For 7 crystals of space group R32 that contain sulfur, the lattice parameter a, density and band gap were determined by calculation. The method was r2SCAN and the code was the unnamed code. The mean atomic mass is not a calculated quantity but follows directly from the chemical formula.

| crystal | a (Å) | mean atomic mass (u) | density (g/cm³) | band gap (eV) |
|---|---|---|---|---|
| Sc4S3O3 | 5.837 | 32.40 | 3.4 | 1.72 |
| GaInS3 | 6.389 | 56.14 | 4.6 | 0.90 |
| In4Se3S3 | 6.765 | 79.24 | 5.5 | 0.24 |
| SrGeS3 | 6.974 | 51.29 | 3.6 | 0.22 |
| Ni3S2 | 5.677 | 48.04 | 6.1 | 0.00 |
| Zr3Te2S | 6.412 | 93.49 | 7.0 | 0.00 |
| Zr3TeS2 | 6.227 | 77.57 | 6.4 | 0.00 |

On the whole, the data show an inverse tendency, with a lower density mostly found alongside a larger band gap. Comparing GaInS3 with SrGeS3 illustrates a departure from the trend. With a band gap of 0.90 eV against 0.22 eV, GaInS3 might be expected to follow the pattern, yet its density of 4.6 g/cm³ is higher than the 3.6 g/cm³ found for SrGeS3.